Formation energy, density and mean nearest-neighbour distance for a set of crystals that contain nickel

For 10 crystals that contain nickel I computed formation energy, density and mean nearest-neighbour distance at the PBE level in VASP. The table gives the values. Unlike the other values, the mean atomic mass follows from the formula alone.

\begin{tabular}{lrrrrr}
\hline
crystal & structure & mean atomic mass (u) & formation energy (eV/atom) & density (g/cm³) & mean nearest-neighbour distance (Å) \\
\hline
Co2Ni2RuSi10 & Imm2 & 41.1 & -0.41 & 5.079 & 2.332 \\
Co2Ni2RuSi10 & R-3m & 41.1 & -0.40 & 5.088 & 2.313 \\
ScNiP & Pnma & 44.9 & -1.22 & 5.302 & 2.445 \\
YFeNi4C8 & F-43m & 34.0 & 0.82 & 5.391 & 1.865 \\
Al4CoNi2Ag & Pmmm & 49.0 & -0.45 & 6.232 & 2.517 \\
TiAl8Co4NiPt2 & Imm2 & 59.3 & -0.62 & 7.495 & 2.496 \\
Co2Ni2SiGe3 & P1 & 60.2 & -0.33 & 7.622 & 2.327 \\
In3Ni9C & P4/mmm & 68.1 & -0.07 & 8.967 & 2.345 \\
Co2NiRh & Pmm2 & 69.9 & 0.02 & 9.774 & 2.518 \\
Ni2Rh3 & C2/m & 85.2 & 0.04 & 10.960 & 2.588 \\
\hline
\end{tabular}

The highest density in the table belongs to Ni2Rh3 (10.960 g/cm³), the lowest to Co2Ni2RuSi10 (Imm2) (5.079 g/cm³). Sorting by density shows a tendency: the crystals with a higher density mostly have a higher mean atomic mass. An exception is YFeNi4C8: its density (5.391 g/cm³) is higher than that of Co2Ni2RuSi10 (Imm2) (5.079 g/cm³), yet its mean atomic mass (34.0 u) is lower than that of Co2Ni2RuSi10 (Imm2) (41.1 u). The volume per atom of Co2Ni2RuSi10 (Imm2) is 13.45 Å³, that of YFeNi4C8 is 10.46 Å³. Because density is mean atomic mass divided by this volume, the roomier packing of Co2Ni2RuSi10 (Imm2) makes it the less dense crystal, even though its atoms are heavier.